# Lattice parameter a and band gap of crystals of space group I-42m that contain sulfur

I calculated the lattice parameter a and band gap of 13 crystals of space group I-42m that contain sulfur with HSE06, using the unnamed plane-wave code, and the values are collected in the table below. Unlike the other columns, the mean atomic mass needs no calculation. The formula determines it.

| crystal | a (Å) | band gap (eV) | mean atomic mass (u) |
|---|---|---|---|
| AlAgHg2S4 | 5.843 | 1.58 | 83 |
| Cu2HgGeS4 | 5.519 | 1.18 | 66 |
| ZnAg2SnS4 | 5.515 | 1.40 | 66 |
| HfZnCu2S4 | 5.491 | 2.39 | 62 |
| CdCu2SnS4 | 5.617 | 1.19 | 61 |
| CdAg2SiS4 | 5.558 | 2.09 | 61 |
| Cu2HgSiS4 | 5.470 | 1.65 | 61 |
| AlGaIn2S4 | 7.889 | 0.47 | 57 |
| Cu2ZnSnS4 | 5.432 | 1.26 | 55 |
| Zn2InCuS4 | 5.485 | 2.06 | 55 |
| SrCu2SiS4 | 6.247 | 2.62 | 46 |
| Mg2InCuS4 | 5.626 | 2.47 | 44 |
| Mg2AlAgS4 | 5.726 | 3.52 | 39 |

The lattice parameter a ranges from 5.432 Å for Cu2ZnSnS4 up to 7.889 Å for AlGaIn2S4. As far as I can tell, knowing the mean atomic mass of a crystal in this set tells you little about its lattice parameter a. For the 3 crystals that contain aluminium I get a mean lattice parameter a of 6.486 Å, against 5.596 Å for all the others.